Please find below the Fermi velocity and volume per atom of 9 crystals of space group Cm, which I calculated with PBEsol in VASP.

```
crystal   mean Fermi velocity (×10⁵ m/s)  volume per atom (Å³)
Al2CoNi                             3.37                  11.8
VMoH                                5.38                  10.3
InCuSn                             10.99                  20.7
GaGeSn2                             9.28                  22.4
TiMoH                               3.56                  11.1
GaAgTeSe                            6.84                  22.1
MgIn2As                             7.44                  24.0
GeSn2Sb                             9.31                  25.2
TaVH                                4.51                  11.0
```

The highest Fermi velocity belongs to InCuSn (10.99 ×10⁵ m/s), and the lowest Fermi velocity to Al2CoNi (3.37 ×10⁵ m/s). There is a general tendency for the Fermi velocity to be higher where the volume per atom is larger.

This does not hold for Al2CoNi and VMoH. The volume per atom of Al2CoNi is larger, at 11.8 Å³ against 10.3 Å³, but its Fermi velocity is lower, at 3.37 ×10⁵ m/s against 5.38 ×10⁵ m/s. Comparing MgIn2As with InCuSn gives a further counterexample: the volume per atom is 24.0 Å³ for MgIn2As and 20.7 Å³ for InCuSn, whereas the Fermi velocity is 7.44 ×10⁵ m/s for MgIn2As and 10.99 ×10⁵ m/s for InCuSn, so the Fermi velocity of MgIn2As is lower despite its larger volume per atom. Taking separately the 3 crystals that contain tin, I find a mean Fermi velocity of 9.86 ×10⁵ m/s, compared with 5.18 ×10⁵ m/s for the other crystals.